The table below lists the calculated density and mean nearest-neighbour distance of 10 crystals that contain hafnium, obtained with LDA in Quantum ESPRESSO 7.5. Keep in mind that the mean atomic mass follows from the formula alone.

| crystal | structure | mean atomic mass (u) | density (g/cm³) | mean nearest-neighbour distance (Å) |
|---|---|---|---|---|
| Ba2ZrHfO6 | Fm-3m | 64.04 | 7.490 | 2.237 |
| ZrHfO4 | Cmmm | 55.62 | 7.587 | 2.058 |
| HfVSi2 | Pmmm | 71.40 | 8.289 | 2.607 |
| HfGeO4 | Pc | 52.52 | 8.585 | 1.854 |
| ZrHfO4 | Pmmn | 55.62 | 8.641 | 2.065 |
| HfTiPb2O6 | Fm-3m | 73.68 | 9.696 | 2.122 |
| ZrHfN2 | P4/mmm | 74.43 | 10.885 | 2.247 |
| LiHfPd2 | Heusler | 99.57 | 10.905 | 2.701 |
| HfTaNb2N4 | P2/m | 75.16 | 11.870 | 2.177 |
| Hf4NbN5 | I4/mmm | 87.69 | 13.260 | 2.202 |

At the top of the range stands LiHfPd2, with a mean nearest-neighbour distance of 2.701 Å. At the bottom stands HfGeO4, with 1.854 Å. Mean nearest-neighbour distance and mean atomic mass tend to move together here, a larger mean nearest-neighbour distance mostly coming with a higher mean atomic mass. Against the tendency, HfVSi2 combines a larger mean nearest-neighbour distance than HfTaNb2N4 (2.607 Å against 2.177 Å) with a mean atomic mass that is lower (71.40 u against 75.16 u).